## Table: distance to the site's neighbours, change in volume per atom and gap between filled and empty levels of gold-doped crystals that contain nitrogen

The table lists distance to the site's neighbours, change in volume per atom and gap between filled and empty levels for 7 gold-doped crystals that contain nitrogen. All values were calculated with r2SCAN in the unnamed plane-wave code.

```
crystal    crystal structure                      defect  mean distance to neighbours (Å)  change in volume (%)  gap between filled and empty levels (eV)
MgCN2               P6_3/mmc  Au-doped, cell of 72 atoms                             2.37                 1.209                                      0.60
Si2N2O                Cmc2_1  Au-doped, cell of 40 atoms                             2.05                 1.369                                      0.76
Mg2InSbN4             Pmn2_1  Au-doped, cell of 32 atoms                             2.30                 1.514                                      0.32
Hf3N4                  I-43d  Au-doped, cell of 28 atoms                             2.43                 1.663                                      0.00
ZnGeN2                Pna2_1  Au-doped, cell of 32 atoms                             2.24                 2.031                                      0.25
GaN              zinc blende  Au-doped, cell of 32 atoms                             2.18                 2.079                                      0.00
Si3N4                   P31c  Au-doped, cell of 28 atoms                             2.08                 3.258                                      0.00
```

Crystals with a larger gap between filled and empty levels mostly have a smaller change in volume per atom. Au-doped Si2N2O and Au-doped MgCN2 are one exception. The gap between filled and empty levels of Au-doped Si2N2O is larger (0.76 eV against 0.60 eV). But its change in volume per atom is larger (1.369 % against 1.209 %).